## Calculated formation energy, volume per atom and density of crystals of three elements

This table gives 15 crystals of three elements and their formation energy, volume per atom and density. All values come from RPBE calculations run in VASP.

| crystal | formation energy (eV/atom) | volume per atom (Å³) | density (g/cm³) |
|---|---|---|---|
| NbW7C8 (Fm-3m) | 0.1544 | 10.708 | 14.3 |
| Ti2AuPt (P4/mmm) | -0.6077 | 16.620 | 12.2 |
| TaNbN2 (Pmma) | -0.8716 | 10.997 | 11.4 |
| HfTiC2 (P4/nmm) | -0.8901 | 11.668 | 8.9 |
| CoCuSn2 (Pnnm) | 0.0028 | 18.512 | 8.1 |
| Ir2RuSi6 (I4/mmm) | -0.3974 | 15.668 | 7.7 |
| Hg2TeSe (P3m1) | -0.0394 | 35.455 | 7.1 |
| Li4MgBi3 (I4/mmm) | -0.3103 | 24.034 | 5.9 |
| ZrSnO3 (cubic perovskite) | -2.1827 | 14.814 | 5.8 |
| Si3Sn2C3 (P3m1) | 0.5571 | 16.446 | 4.5 |
| CdSnP2 (I-42d) | -0.1120 | 27.050 | 4.5 |
| ZrSi2N4 (I-42d) | -0.9464 | 10.922 | 4.4 |
| Si2GeN4 (I-42d) | -0.4764 | 10.581 | 4.1 |
| Li4Mg3Bi (Im-3m) | -0.1847 | 21.302 | 3.0 |
| Ti2SnO6 (C222) | -2.3769 | 21.755 | 2.6 |

NbW7C8 has the highest density in the table (14.3 g/cm³). The lowest belongs to Ti2SnO6 (2.6 g/cm³). No clear link between the density and the formation energy appears in these data. The density of Li4MgBi3 and ZrSnO3 is nearly the same (5.9 g/cm³ and 5.8 g/cm³). Their formation energy values, -0.3103 eV/atom and -2.1827 eV/atom, are clearly apart.